What follows is a table of band gap and density for 8 crystals that contain silicon, computed with VASP at the PBE level. Unlike the other columns, the mean atomic mass is not calculated in these runs. It is derived from the formula alone.

| crystal | mean atomic mass (u) | band gap (eV) | density (g/cm³) |
|---|---|---|---|
| HfSiGe2 (P3m1) | 87.96 | 0.000 | 5.76 |
| V4GaNi4Si3 (P-43m) | 49.38 | 0.000 | 5.90 |
| Ti4Pd3PtSi8 (Pm) | 58.16 | 0.000 | 6.53 |
| Ti3VSi3Ge (Pm) | 43.93 | 0.000 | 4.92 |
| SiSn (C2/c) | 73.40 | 0.196 | 4.44 |
| Si2PbN4 (Cc) | 45.63 | 0.742 | 6.26 |
| SiGe3O8 (P-4m2) | 31.16 | 3.215 | 2.56 |
| Si3N4 (P31c) | 20.04 | 4.659 | 3.12 |

As a rule, though not without exceptions, the crystals whose band gap is larger are those whose mean atomic mass is lower. One departure from this trend is SiSn: its band gap of 0.196 eV is larger than that of Ti3VSi3Ge (0.000 eV), yet its mean atomic mass, 73.40 u, is higher than the 43.93 u of Ti3VSi3Ge.